**Computed band gaps for selected crystals of space group R3m**

The values in the table were not taken from experiment but calculated with HSE06 in VASP: they gave the band gaps of 9 crystals of space group R3m. The structures used here had first been relaxed with a different method, PBE. The mean atomic mass needed no calculation of the kind described above, since it followed from the formula alone. The calculations said nothing about whether every one of these crystals can be synthesised. Some are known only as predictions.

```
crystal,band gap (eV),mean atomic mass (u)
NaScPBr,3.05,44.7
Zn2SeS,2.49,60.4
Al4GaP5,2.27,33.3
MgHgS2,1.66,72.3
LiAlSe2,1.62,48.0
MgCdTeS,1.53,74.1
Al4GaSb5,1.26,78.6
MgZn3HgTe5,1.17,105.9
BiSb,0.16,165.4
```

- The band gap was largest for NaScPBr and smallest for BiSb, with values of 3.05 eV and 0.16 eV.
- The table showed a tendency for the band gap to be smaller in crystals whose mean atomic mass was higher.
- This did not hold for NaScPBr and Al4GaP5. Although the mean atomic mass was higher for NaScPBr (44.7 u) than for Al4GaP5 (33.3 u), the band gap of NaScPBr (3.05 eV) was larger than that of Al4GaP5 (2.27 eV).